Listed: 11 crystals with the rock-salt structure, with their longitudinal speed of sound, electronic permittivity and heat capacity at 300 K from PBEsol calculations in Quantum ESPRESSO.

| crystal | longitudinal speed of sound (km/s) | electronic relative permittivity | isobaric heat capacity at 300 K (J/(K·mol of atoms)) |
|---|---|---|---|
| TlBr | 2.157 | 5.427 | 26.15 |
| CsBr | 2.299 | 2.657 | 26.16 |
| AgCl | 3.372 | 5.497 | 25.66 |
| RbF | 3.503 | 2.141 | 25.31 |
| SrTe | 3.629 | 6.264 | 24.95 |
| KCl | 3.960 | 2.385 | 25.51 |
| SrSe | 4.263 | 5.402 | 24.71 |
| KF | 4.712 | 2.021 | 24.70 |
| CaSe | 5.044 | 5.853 | 24.24 |
| ZnO | 6.360 | 5.414 | 22.13 |
| CaS | 6.631 | 5.209 | 23.39 |

The highest electronic permittivity belongs to SrTe, at 6.264. The lowest belongs to KF, at 2.021. There is no clear relation between the longitudinal speed of sound and the electronic permittivity of these crystals.